Calculated density and band gap for crystals of space group P-4m2 that contain sulfur

The table lists the density and band gap of 11 crystals of space group P-4m2 that contain sulfur, calculated with PBE in the unnamed code.

```
crystal,density (g/cm³),band gap (eV)
Mg2SO,2.37,1.54
Mg3CdS4,2.73,2.53
Be3CdS4,3.27,2.87
MgCd5S6,4.22,1.30
ZnCd5S6,4.54,1.12
Zn2S,4.72,0.00
Cd4SeS3,4.82,0.84
In2S,5.14,0.00
TlAgS2,5.90,0.00
CdHgS2,5.92,0.22
Hf2WS2,10.16,0.00
```

On the whole, the band gap falls as the density rises. Compare CdHgS2 with Zn2S: the density is 5.92 g/cm³ against 4.72 g/cm³, so higher for CdHgS2, while the band gap of CdHgS2 is larger, 0.22 eV against 0.00 eV. Splitting the table, the 6 crystals that contain cadmium give a mean band gap of 1.48 eV, and the rest give 0.31 eV. With PBE, volumes typically exceed measured values by a small margin, and densities are correspondingly slightly low.